Calculation record: density, volume per atom and formation energy of crystals that contain arsenic

The table lists the calculated density, volume per atom and formation energy of 10 crystals that contain arsenic. All values were obtained with PBEsol+D3 in SIESTA 5.4.2.

| crystal | structure | density (g/cm³) | volume per atom (Å³) | formation energy (eV/atom) |
|---|---|---|---|---|
| Ca2AsI | R-3m | 4.1 | 28.764 | -1.7264 |
| InAs | wurtzite | 5.6 | 28.182 | -0.2094 |
| Ga5Sb4As | Imm2 | 5.5 | 27.407 | -0.1560 |
| In3AsP2 | C222 | 5.1 | 26.296 | -0.2014 |
| GaAlAs2 | Cm | 4.5 | 22.872 | -0.3790 |
| Ga3AlAs4 | Cm | 4.9 | 22.836 | -0.3493 |
| Ga4As3P | P-43m | 5.0 | 22.010 | -0.3406 |
| Ga3AsP2 | Cc | 4.6 | 20.969 | -0.3753 |
| Al3BAs4 | P-43m | 4.0 | 20.408 | -0.2265 |
| NaAsF6 | Fm-3m | 2.6 | 16.762 | -2.2783 |

The formation energy ranges from -2.2783 eV/atom for NaAsF6 to -0.1560 eV/atom for Ga5Sb4As. The formation energy and the density tend to rise together: where the formation energy is higher, the density is mostly higher as well. Compared with Ga3AsP2, Al3BAs4 has a higher formation energy (-0.2265 eV/atom against -0.3753 eV/atom) but a density that is lower (4.0 g/cm³ against 4.6 g/cm³). This pair runs against the tendency.